Below are the shear modulus, elastic constant C11 and density of states near the Fermi level of 14 crystals of space group P6_3/mmc. These were computed, not measured. We used PBEsol as run in VASP 6.6.1. Unlike the other columns, the mean atomic mass was not computed. It was derived from the formula.

| crystal | shear modulus (GPa) | C11 (GPa) | DOS within 0.2 eV of the Fermi level (states/eV per atom) | mean atomic mass (u) |
|---|---|---|---|---|
| NbPt3 | 109.16 | 479.2 | 0.644 | 170 |
| LaZnPd2 | 32.21 | 152.0 | 0.430 | 104 |
| TiAlAu | 61.04 | 266.3 | 0.908 | 91 |
| GaHgO2 | 41.34 | 223.6 | 0.446 | 76 |
| Nb2RuC | 87.04 | 392.0 | 0.619 | 75 |
| OsB2 | 193.59 | 485.9 | 0.323 | 71 |
| WB2 | 231.16 | 609.4 | 0.122 | 68 |
| Nb2AsC | 132.54 | 359.5 | 0.361 | 68 |
| Zr2GaC | 92.85 | 279.2 | 0.369 | 66 |
| Cu | 57.19 | 256.6 | 0.306 | 64 |
| Nb2AlN | 118.94 | 332.1 | 0.287 | 57 |
| NbMnC2 | 170.73 | 453.0 | 0.421 | 43 |
| Ca | 8.56 | 30.8 | 1.300 | 40 |
| Li2CuP | 49.18 | 182.5 | 0.091 | 27 |

The shear modulus was highest for WB2 (231.16 GPa) and lowest for Ca (8.56 GPa). We saw a tendency in the table. Where the shear modulus was higher, the elastic constant C11 was mostly higher too.

Compare Nb2AsC with NbPt3. The shear modulus of Nb2AsC was 132.54 GPa, that of NbPt3 was 109.16 GPa. The elastic constant C11 came to 359.5 GPa and 479.2 GPa. So the elastic constant C11 of Nb2AsC was lower, against the tendency. Nb2AlN and Nb2RuC also broke the trend. The shear modulus of Nb2AlN was 118.94 GPa, and that of Nb2RuC was 87.04 GPa. So Nb2AlN had the higher shear modulus. Even so, its elastic constant C11 of 332.1 GPa was lower than the 392.0 GPa of Nb2RuC.